Results of a calculation of net spin moment per atom, formation energy and lattice parameter a for crystals of space group Ibam that contain silicon

For this numerical experiment the net spin moment per atom, formation energy and lattice parameter a of 6 crystals of space group Ibam that contain silicon were calculated with PBE+U, using VASP, and the results are collected in the following table. The column giving the mean atomic mass is determined by the formula of each crystal rather than by the calculations.

```
crystal,net moment per atom (μB),mean atomic mass (u),formation energy (eV/atom),a (Å)
Eu2Mn2CoSi5,1.01,61.32,-0.37,9.804
Gd2Ni3Si5,0.00,63.10,-0.77,9.608
Gd2Co3Si5,1.46,63.17,-0.74,9.552
Gd2Rh3Si5,0.00,76.37,-0.95,9.914
Gd2Pd3Si5,0.00,77.42,-0.80,9.983
Gd2Ir3Si5,0.00,103.16,-0.96,10.009
```

At the upper end of the lattice parameter a values stands Gd2Ir3Si5 with 10.009 Å, and at the lower end stands Gd2Co3Si5 with 9.552 Å. On the whole, the lattice parameter a is larger where the mean atomic mass is higher, even if not every pair of crystals follows this pattern. Not all crystals follow the trend, as Gd2Co3Si5 and Eu2Mn2CoSi5 show. The mean atomic mass is higher for Gd2Co3Si5 (63.17 u versus 61.32 u), but the lattice parameter a of Gd2Co3Si5, 9.552 Å, is smaller than that of Eu2Mn2CoSi5, 9.804 Å. The series Gd2Co3Si5 9.552 Å, Gd2Rh3Si5 9.914 Å, Gd2Ir3Si5 10.009 Å differs only in one element, which moves down a group of the periodic table, and the lattice parameter a grows with every step.